**Calculated net spin moments per atom for crystals of space group P-4m2**

Collected here are 13 crystals of space group P-4m2 together with their net spin moments per atom, as calculated in Quantum ESPRESSO 7.5 with PBEsol. The calculations use crystal structures that had already been relaxed with another method, PBE. The mean atomic mass needs no calculation of the crystal, since it follows from the formula alone.

| crystal | net moment per atom (μB) | mean atomic mass (u) |
|---|---|---|
| Mn3IrP | 0.00 | 77.60 |
| HfTi2NbO8 | 0.07 | 41.26 |
| Ti3VO8 | 0.08 | 26.88 |
| TiNbO4 | 0.15 | 34.13 |
| HfVO4 | 0.17 | 48.90 |
| Co3Pt3Mo2 | 0.32 | 119.24 |
| NbVO4 | 0.33 | 34.64 |
| La3V3Tl2C2 | 0.55 | 100.23 |
| Li2VS2 | 0.60 | 25.79 |
| Li2VSe2 | 0.60 | 44.55 |
| Li2VTe2 | 0.60 | 64.00 |
| FeCo3Ni3Ru | 1.30 | 63.72 |
| Fe2Co3Pt3 | 1.53 | 109.22 |

Of the crystals in the table, Fe2Co3Pt3 has the largest net spin moment per atom, at 1.53 μB, while Mn3IrP has the smallest, at 0.00 μB. In this table, the mean atomic mass and the net spin moment per atom show no clear relation to each other.

For Li2VTe2 and FeCo3Ni3Ru, the mean atomic masses nearly agree at 64.00 u and 63.72 u, while the net spin moments per atom, 0.60 μB and 1.30 μB, are clearly apart. Averaged over the 3 crystals that contain cobalt, the net spin moment per atom comes to 1.05 μB. For the remaining crystals the mean is 0.32 μB.